## Crystals of space group Pnma compared by densities

For 10 crystals of space group Pnma we computed the densities at the PBE level in the unnamed plane-wave code. The results are given in the following table. Unlike the other columns, the mean atomic mass is simply worked out from the formula.

| crystal | mean atomic mass (u) | density (g/cm³) |
|---|---|---|
| AlN | 20 | 2.8 |
| BN | 12 | 3.0 |
| TiSi | 38 | 4.2 |
| Sb2S3 | 68 | 4.3 |
| BaZrS3 | 65 | 4.3 |
| GeSe | 76 | 5.1 |
| GaN | 42 | 5.1 |
| Sb | 122 | 6.3 |
| HfO2 | 70 | 11.3 |
| WGe | 128 | 13.0 |

Of all the crystals listed, WGe has the highest density at 13.0 g/cm³, while AlN has the lowest at 2.8 g/cm³. On the whole, the mean atomic mass goes up with the density: where the density is higher, the mean atomic mass is mostly higher too. For GaN against Sb2S3 it works the other way: the higher density belongs to GaN (5.1 g/cm³ against 4.3 g/cm³), but the mean atomic mass of GaN is lower (42 u against 68 u). Why is Sb2S3 less dense than GaN when its atoms are heavier? Each atom in Sb2S3 has 26.5 Å³ to itself, against 13.5 Å³ in GaN, and that larger volume wins out. Across the series BN 3.0 g/cm³, AlN 2.8 g/cm³, GaN 5.1 g/cm³, where a single element moves down its group, the density changes direction along the way. If we take only the 3 crystals that contain nitrogen, the mean density is 3.6 g/cm³. For the rest it is 6.9 g/cm³.